## Mean nearest-neighbour distance and band gap of selected crystals that contain gallium

The table below lists mean nearest-neighbour distance and band gap for 11 crystals that contain gallium, calculated with r2SCAN0 in VASP. The mean atomic mass is not a calculated result. It follows directly from the formula.

| crystal | structure | mean atomic mass (u) | mean nearest-neighbour distance (Å) | band gap (eV) |
|---|---|---|---|---|
| GaAgTe2 | P-4m2 | 108.20 | 2.6729 | 1.4 |
| GaSb | zinc blende | 95.74 | 2.6373 | 1.8 |
| GaInAs2 | P3m1 | 83.60 | 2.4909 | 1.4 |
| GaAgSe2 | P-4m2 | 83.88 | 2.4749 | 1.9 |
| GaAs | wurtzite | 72.32 | 2.4359 | 2.4 |
| AgGaS2 | P-4m2 | 60.43 | 2.3528 | 2.9 |
| GaP | zinc blende | 50.35 | 2.3495 | 3.1 |
| YGaN2 | R-3m | 46.66 | 2.2420 | 3.6 |
| GaInN2 | R-3m | 53.14 | 2.1763 | 3.0 |
| Mg2GaIn3O8 | R-3m | 42.20 | 2.0308 | 4.9 |
| Mg2Al3GaO8 | R-3m | 23.38 | 1.9146 | 7.8 |

- Crystals with a higher mean atomic mass tend to have a larger mean nearest-neighbour distance as well, though not without exceptions.
- GaAgSe2 and GaInAs2 do not fit the tendency. The mean atomic mass of GaAgSe2 is higher (83.88 u against 83.60 u), while its mean nearest-neighbour distance is smaller (2.4749 Å against 2.4909 Å).
- Mean nearest-neighbour distance ranges from 1.9146 Å for Mg2Al3GaO8 to 2.6729 Å for GaAgTe2.